Distance to the site's neighbours and change in volume per atom in a set of point defects in crystals that contain oxygen

The table lists 10 point defects in crystals that contain oxygen with their distance to the site's neighbours and change in volume per atom, calculated with MACE-MPA-0 in MACE.

```
crystal	crystal structure	defect	mean distance to neighbours (Å)	change in volume (%)
TiSiO4	P-6m2	Al-doped, cell of 36 atoms	1.75	1.94
NaFeO2	C2/m	Pb-doped, cell of 32 atoms	2.52	2.93
BaTiO3	R3m	H-doped, cell of 35 atoms	2.20	0.12
Zr4O	R-3	C-doped, cell of 30 atoms	2.28	0.29
ScGa2InO6	R3	Al-doped, cell of 40 atoms	1.99	-1.86
Zn2SiSnO6	P2_1/c	Ga-doped, cell of 40 atoms	1.97	2.23
CdO	zinc blende	12.5% Y	2.17	0.87
Co2SiO4	spinel	Ga-doped, cell of 28 atoms	1.89	1.30
GaInCu2O4	Pmma	Hg-doped, cell of 32 atoms	2.35	4.66
Mg2CdO3	P-3m1	N-doped, cell of 24 atoms	2.24	0.13
```

In this table, the distance to the site's neighbours and the change in volume per atom show no clear relation. The largest change in volume per atom belongs to Hg-doped GaInCu2O4, at 4.66 %. The smallest belongs to Al-doped ScGa2InO6, at -1.86 %.